Here we consider 16 crystals that contain tin and report their densities of states near the Fermi level, which were calculated at the r2SCAN level with VASP. All calculations start from crystal structures that were first relaxed with PBE. The column for mean atomic mass is derived from the chemical formula rather than from the calculations.

```
crystal,mean atomic mass (u),DOS within 0.2 eV of the Fermi level (states/eV per atom)
Ga2Ni2Sn (P4/mbm),75.11,0.41
Y2GaSn2Sb (Amm2),101.12,0.34
AgAu2Sn (P-6m2),155.13,0.30
Li2In2Sn2Sb3As (Fmm2),92.11,0.34
Pd6SiGeSn (P-6),95.33,0.21
VSi4SnC4 (P3m1),33.00,0.27
GeSnTe4 (Cmmm),116.96,0.80
HfSnSe4 (Cmmm),102.18,0.15
Na2InSn (P6_3/mmc),69.88,0.50
SnPbBi2O6 (P4/mmm),83.99,0.15
ScRe5Sn2C2 (I4/mmm),123.74,0.77
MoGeSnC (P3m1),74.83,0.32
HgSnTeSe (P4/mmm),131.47,0.35
CuAuSn (I4/mmm),126.41,0.30
SiSn2C (Pmm2),69.38,0.43
TiSi4SnC4 (P3m1),32.70,0.26
```

Knowing the mean atomic mass of a crystal in this set says little about its density of states near the Fermi level.